Calculated density of states near the Fermi level and net spin moment per atom for films that contain ruthenium

Collected here are 7 films that contain ruthenium together with their density of states near the Fermi level and net spin moment per atom, as calculated in FLEUR with WC. The calculations use crystal structures that had already been relaxed with another method, PBEsol.

| crystal | crystal structure | film | DOS within 0.2 eV of the Fermi level (states/eV per atom) | net moment per atom (μB) |
|---|---|---|---|---|
| NiCu4Ru2(001) | – | 8 Å, Ru at the surface | 1.34 | 0.19 |
| FeRu(111) | – | 8 Å, Ru at the surface | 1.52 | 0.03 |
| FeCo4Ru(001) | – | 8 Å, Ru at the surface | 1.16 | 1.45 |
| Co4Rh3Ru2(001) | – | 12 Å, Ru at the surface | 1.48 | 0.81 |
| Fe5Co3Ru2(110) | – | 10 Å, Ru at the surface | 1.06 | 1.95 |
| FeCo2Ru(110) | – | 8 Å, Ru at the surface | 0.98 | 1.89 |
| FeRu2Sn(110) | Heusler | 4.3 Å | 1.42 | 0.69 |

On the whole, the density of states near the Fermi level is lower where the net spin moment per atom is larger, although the rule is not strict. Co4Rh3Ru2(001) and NiCu4Ru2(001) provide a counterexample. The net spin moment per atom of Co4Rh3Ru2(001) is larger (0.81 μB against 0.19 μB), but the density of states near the Fermi level of Co4Rh3Ru2(001) is higher (1.48 states/eV per atom against 1.34 states/eV per atom).